Calculated elastic constant C12, shear modulus and mean nearest-neighbour distance of crystals of space group P-6m2 that contain antimony

The following table contains the elastic constant C12, shear modulus and mean nearest-neighbour distance of 12 crystals of space group P-6m2 that contain antimony. These values were obtained by calculation with PET-OMat-S, run in UPET 0.3.1. Unlike the other columns, the mean atomic mass was taken from the formula rather than calculated.

| crystal | C12 (GPa) | shear modulus (GPa) | mean atomic mass (u) | mean nearest-neighbour distance (Å) |
|---|---|---|---|---|
| Co2SbP | 126 | 49 | 68 | 2.39 |
| InNi4Sb | 169 | 31 | 79 | 2.52 |
| Al2AgSn2Sb | 64 | 7 | 87 | 2.92 |
| TaSbS2 | 80 | 26 | 92 | 2.56 |
| VCo2MoSb4 | 84 | 57 | 94 | 2.59 |
| ScTaSbP | 88 | 43 | 95 | 2.62 |
| Mn2PbSb | 47 | 30 | 110 | 2.78 |
| Cu2BiSb | 64 | 21 | 114 | 2.66 |
| Sr2AgAuSb2 | 44 | 25 | 121 | 3.01 |
| WMoSb2 | 91 | 74 | 131 | 2.74 |
| Ag3Au3Sb2 | 83 | 6 | 145 | 2.98 |
| AgAu2Sb | 84 | 11 | 156 | 2.80 |

A lower elastic constant C12 was usually found in the crystals whose mean nearest-neighbour distance was larger. This tendency did not hold for WMoSb2 and TaSbS2. Although WMoSb2 had the larger mean nearest-neighbour distance (2.74 Å against 2.56 Å), its elastic constant C12 of 91 GPa was higher than the 80 GPa of TaSbS2. No crystal in the table exceeded InNi4Sb in elastic constant C12 (169 GPa), and none fell below Sr2AgAuSb2 (44 GPa).